**Crystals that contain nickel: density of states near the Fermi level, formation energy and mean nearest-neighbour distance**

We report the density of states near the Fermi level, formation energy and mean nearest-neighbour distance of 11 crystals that contain nickel. The values were obtained from PBEsol calculations in VASP. The calculations do not provide the mean atomic mass. It is obtained from the formula of each crystal.

```
crystal    structure  DOS within 0.2 eV of the Fermi level (states/eV per atom)  formation energy (eV/atom)  mean atomic mass (u)  mean nearest-neighbour distance (Å)
Co5Ni2Pt3     P4/mmm                                                        1.3                      0.0013                  99.7                                 2.53
Co2Ni3Pd        P3m1                                                        1.2                      0.0685                  66.7                                 2.44
Co2NiCu         Imm2                                                        1.1                      0.0972                  60.0                                 2.45
Zr6NiGe2       P-62m                                                        1.1                     -0.6174                  83.5                                 2.74
HfVNi6         P-6m2                                                        0.7                     -0.3646                  72.7                                 2.48
CrNiO3           R3c                                                        0.7                     -1.4737                  31.7                                 1.90
Ni2CuSn         Amm2                                                        0.6                     -0.1656                  74.9                                 2.54
NbNi3       P6_3/mmc                                                        0.6                     -0.3181                  67.2                                 2.49
Ca2FeNiO6     P4/mmm                                                        0.5                     -1.8557                  29.1                                 1.99
NiRuSi2         P4mm                                                        0.5                     -0.5639                  54.0                                 2.33
HfNiRuSi2      I-4m2                                                        0.5                     -0.7753                  78.9                                 2.42
```

A higher mean atomic mass generally goes with a larger mean nearest-neighbour distance, although not in every case. The tendency does not hold for HfNiRuSi2 and NbNi3. Although HfNiRuSi2 has a higher mean atomic mass, 78.9 u compared with 67.2 u, its mean nearest-neighbour distance of 2.42 Å is smaller than the 2.49 Å of NbNi3. The mean nearest-neighbour distance is largest for Zr6NiGe2 and smallest for CrNiO3.